For 12 crystals of space group I-4m2, the band gaps were calculated with PBE0@PBE using GPAW, and the results are gathered in the following table. Before these calculations were carried out, the crystal structures had been relaxed with a different method, PBEsol. It should be kept in mind that the mean atomic mass is determined by the formula and is not an outcome of the calculations.

```
crystal	band gap (eV)	mean atomic mass (u)
Ga3AsP2	2.75	57.7
Zn3Te2S	2.73	80.6
ZnCd2Se3	2.33	87.9
Al2GaP3	2.89	36.1
Lu2AsPO8	7.10	48.7
ZrHf2SiO8	6.74	50.4
Ca4SbBr2N	3.02	57.0
MgCd2SeS2	3.01	65.4
Al2InSb3	2.06	89.0
Al2GaSbAs2	2.35	65.9
AlGa2P3	2.87	43.2
AlIn2As3	1.59	80.2
```

On the whole, crystals with a higher mean atomic mass tend to have a smaller band gap, although the tendency is not without exceptions. The comparison between ZrHf2SiO8 and Al2GaP3 does not fit this picture. The mean atomic mass of ZrHf2SiO8 is 50.4 u, higher than the 36.1 u of Al2GaP3, but the band gap of ZrHf2SiO8 is larger, at 6.74 eV compared with 2.89 eV.